Crystals of three elements: volume per atom, elastic constant C13 and band gap

Using GPAW and PBEsol+D3, I worked out the volume per atom, elastic constant C13 and band gap of 7 crystals of three elements. The results are gathered in the table.

| crystal | structure | volume per atom (Å³) | C13 (GPa) | band gap (eV) |
|---|---|---|---|---|
| In2BiAs | P-4m2 | 31.9 | 39.95 | 0.000 |
| Cd3Te2Se | I-4m2 | 30.8 | 44.25 | 0.579 |
| Al3Sb2As | P3m1 | 26.6 | 34.09 | 0.487 |
| Zn3Te2Se | I-4m2 | 25.2 | 48.93 | 1.149 |
| Ga3AsP2 | P3m1 | 21.0 | 43.59 | 1.218 |
| Al3AsP2 | P3m1 | 21.0 | 46.40 | 1.189 |
| GeSeS | P3m1 | 20.1 | 20.83 | 0.000 |

Zn3Te2Se has the highest elastic constant C13 here (48.93 GPa), while GeSeS sits at the other end with 20.83 GPa. I see a general tendency for the elastic constant C13 to be higher when the band gap is larger. It is a tendency, not a law. Ga3AsP2 and Zn3Te2Se break the pattern. With 1.218 eV, Ga3AsP2 has the larger band gap (against 1.149 eV for Zn3Te2Se), while its elastic constant C13 of 43.59 GPa is lower than the 48.93 GPa of Zn3Te2Se.